### Calculated mean nearest-neighbour distance, band gap and c-axis lattice thermal conductivity at 300 K of crystals of space group R-3m

Listed here are 6 crystals of space group R-3m together with their mean nearest-neighbour distance, band gap and c-axis lattice thermal conductivity at 300 K, each value having been calculated at the PBEsol level in the unnamed code.

```
crystal   mean nearest-neighbour distance (Å)  band gap (eV)  c-axis lattice thermal conductivity at 300 K (W/(m K))
MgTiN2                                 2.1017          0.291                                                       7
Zr3Ge3N8                               2.0409          1.139                                                       7
MgZrN2                                 2.2285          1.007                                                      12
MgHfN2                                 2.2129          1.082                                                      13
GaSb                                   2.5573          0.000                                                      18
SiGe                                   2.3723          0.323                                                      46
```

A higher c-axis lattice thermal conductivity at 300 K is usually accompanied by a larger mean nearest-neighbour distance in this table. Not every crystal fits. MgHfN2 has a higher c-axis lattice thermal conductivity at 300 K than MgZrN2 (13 W/(m K) against 12 W/(m K)), but a smaller mean nearest-neighbour distance (2.2129 Å against 2.2285 Å). In the series MgTiN2 7 W/(m K), MgZrN2 12 W/(m K), MgHfN2 13 W/(m K), where a single element is replaced by the next one down its group, the c-axis lattice thermal conductivity at 300 K increases at every step. Splitting the table into the 3 crystals that contain magnesium and the remainder gives mean c-axis lattice thermal conductivities at 300 K of 11 W/(m K) and 24 W/(m K), respectively.